We calculate the density and volume per atom of 9 crystals of space group P3m1 that contain nitrogen. We use r2SCAN+D3(BJ) and run the calculations in the unnamed code. The table below shows the results. We list the mean atomic mass for comparison. It comes from the formula, not from the calculations.

```
crystal     mean atomic mass (u)  density (g/cm³)  volume per atom (Å³)
Ga2In2AsN3                    61            6.265                16.102
Al2InAsN2                     45            4.804                15.652
Ga7InN8                       45            6.315                11.750
In3B5N8                       32            4.666                11.357
GaAlN2                        31            4.795                10.798
ZnSiN2                        30            4.881                10.331
InB5N6                        21            3.301                10.603
Sc3B5N8                       19            3.113                10.033
Al3B5N8                       15            2.536                10.111
```

The table shows a trend. The volume per atom is usually larger in crystals whose mean atomic mass is higher. InB5N6 has a mean atomic mass of 21 u and a volume per atom of 10.603 Å³. ZnSiN2 has a higher mean atomic mass, 30 u. Its volume per atom, 10.331 Å³, is nonetheless smaller. This pair goes against the trend.